Computed volume per atom, formation energy and effective electron mass of crystals of three elements

I ran PBEsol+D3(BJ) calculations in GPAW 26.7.0 for 6 crystals of three elements, and the table gives the volume per atom, formation energy and effective electron mass that came out of them.

```
crystal         structure  volume per atom (Å³)  formation energy (eV/atom)  electron mass (mₑ)
CsSnAs             P6_3mc                  33.1                      −0.428                0.17
BeHgS2                R3m                  18.8                      −0.588                0.14
Mg2PI                 R3m                  28.1                      −0.689                0.18
ZnSnO2               I4mm                  15.5                      −1.359                0.24
Na3LiO2             Pn-3m                  12.3                      −1.399                0.38
NaCdF3   cubic perovskite                  16.2                      −2.203                0.47
```

On the whole, the formation energy is higher where the volume per atom is larger, though not in every case. The tendency does not hold for Mg2PI and BeHgS2. The volume per atom of Mg2PI is 28.1 Å³ and that of BeHgS2 is 18.8 Å³, but the formation energy of Mg2PI, −0.689 eV/atom, is lower than the −0.588 eV/atom of BeHgS2. The largest volume per atom in the table belongs to CsSnAs, at 33.1 Å³, and the smallest to Na3LiO2, at 12.3 Å³.